**Computed minimum optical phonon frequency and mean nearest-neighbour distance for crystals of four elements**

For 11 crystals of four elements, the minimum optical phonon frequency and mean nearest-neighbour distance were calculated with PET-OMAD-S+D3(BJ), using UPET, and are collected in the table.

| crystal | structure | min. optical phonon at Γ (cm⁻¹) | mean nearest-neighbour distance (Å) |
|---|---|---|---|
| GaB4As2N3 | Cm | −118.90 | 1.5905 |
| InB4As2N3 | Cm | −110.49 | 1.6114 |
| AlBPN | P-6m2 | 74.84 | 1.8230 |
| InAgW2O8 | P2 | 74.87 | 1.9049 |
| Al2GaInN4 | P-42m | 140.06 | 1.9343 |
| BaAlSiH | P3m1 | 152.93 | 2.1237 |
| Y2Sc4AlN7 | I4mm | −205.67 | 2.1473 |
| Na2Al2Se3S | P3m1 | −63.51 | 2.3661 |
| AlInAsP | R3m | 57.94 | 2.4470 |
| Mg2HgTe2Se | P3m1 | 18.47 | 2.6592 |
| Na2LuAgI6 | Fm-3m | −55.61 | 3.1097 |

Within this set, the minimum optical phonon frequency and the mean nearest-neighbour distance vary without a clear connection. The minimum optical phonon frequency is highest for BaAlSiH and lowest for Y2Sc4AlN7, with values of 152.93 cm⁻¹ and −205.67 cm⁻¹ respectively. A negative value in the table below is to be read as an imaginary phonon frequency. Any such value shows that the structure, as given, is not stable.